Longitudinal speed of sound and transverse speed of sound for a set of crystals that contain hafnium

Given below are longitudinal speed of sound and transverse speed of sound of 9 crystals that contain hafnium, as calculated with MACE-MPA-0 using MACE.

| crystal | longitudinal speed of sound (km/s) | transverse speed of sound (km/s) |
|---|---|---|
| Hf2AlPt (Pmmm) | 3.964 | 1.941 |
| HfPtGe (half-Heusler) | 4.301 | 2.038 |
| CaHfAs2 (R-3m) | 4.556 | 2.725 |
| Hf8BN3O4 (R-3m) | 5.003 | 2.590 |
| ZrHfCoNi3Si4 (P2) | 6.088 | 3.351 |
| Sr2HfSnO6 (C2/m) | 6.134 | 3.437 |
| Zr3HfCr2N6 (P-62m) | 6.140 | 3.364 |
| Hf4Si2GeSnO16 (P-4m2) | 6.502 | 3.216 |
| ZrHfAl6 (Cmcm) | 6.588 | 3.946 |

Where the transverse speed of sound is higher, the longitudinal speed of sound is usually higher as well. The trend is not followed by Sr2HfSnO6 and Hf4Si2GeSnO16. The transverse speed of sound of Sr2HfSnO6 is higher (3.437 km/s, against 3.216 km/s for Hf4Si2GeSnO16), while the longitudinal speed of sound of Sr2HfSnO6, at 6.134 km/s, is lower than the 6.502 km/s of Hf4Si2GeSnO16.